# Static permittivity, effective hole mass and formation energy of crystals of four elements

Here we look at 9 crystals of four elements. Their static permittivity, effective hole mass and formation energy, given in the table, come from calculations with r2SCAN carried out in the unnamed code.

| crystal | static relative permittivity | hole mass (mₑ) | formation energy (eV/atom) |
|---|---|---|---|
| Sc2AlGaN4 (I-4) | 11.1 | 2.6 | -1.4215 |
| Cs2BiSbO4 (C2) | 10.5 | 3.8 | -1.5451 |
| Na2BiSbO4 (C2) | 17.5 | 1.1 | -1.5484 |
| K2BiSbO4 (C2) | 11.4 | 1.6 | -1.5739 |
| Mg2AlGa3O8 (Cm) | 9.6 | 2.2 | -2.5763 |
| LuScB2O6 (R-3) | 12.3 | 1.5 | -3.3053 |
| Cd2SiSnP4 (I-4) | 12.9 | 0.3 | -0.2312 |
| ThZrTiO6 (Cm) | 42.5 | 1.6 | -3.7107 |
| Mg2Al3GaO8 (Cm) | 8.8 | 2.4 | -2.9825 |

- Of all the crystals in the table, ThZrTiO6 has the highest static permittivity, 42.5, and Mg2Al3GaO8 the lowest, 8.8.
- If we order the crystals by effective hole mass, the static permittivity mostly decreases along the list, so a larger effective hole mass tends to come with a lower static permittivity.
- Sc2AlGaN4 and Mg2AlGa3O8 go against this tendency. Sc2AlGaN4 has the larger effective hole mass (2.6 mₑ against 2.2 mₑ), yet its static permittivity is higher: 11.1 against 9.6.

We should add that calculations like these do not establish that all of the crystals can be made. Some of them exist only on paper.